Calculated with PBEsol in VASP 6.6.1, the mean nearest-neighbour distance, density and formation energy of 8 crystals that contain carbon are collected in the table below.

```
crystal,mean nearest-neighbour distance (Å),density (g/cm³),formation energy (eV/atom)
Ta5CrC3N3 (Imm2),2.03,12.7,-0.68
ZrTa2C3 (Cmcm),2.22,11.8,-0.77
Nb2CN (Cmmm),2.18,8.2,-0.95
HgGeB2C (Pmn2_1),1.94,7.0,0.53
VMnC2 (P-6m2),2.01,6.5,-0.17
BaCo2CN (Fmmm),2.05,5.6,-0.17
SiC2N4 (I-42d),1.52,3.7,0.08
BaMgC4 (Cmmm),1.69,3.0,0.45
```

The highest formation energy in the table belongs to HgGeB2C (0.53 eV/atom), the lowest to Nb2CN (-0.95 eV/atom). Formation energy and mean nearest-neighbour distance tend to move in opposite directions here, with some exceptions. One exception: HgGeB2C has the higher formation energy (0.53 eV/atom against 0.08 eV/atom for SiC2N4), yet its mean nearest-neighbour distance (1.94 Å) is larger than that of SiC2N4 (1.52 Å).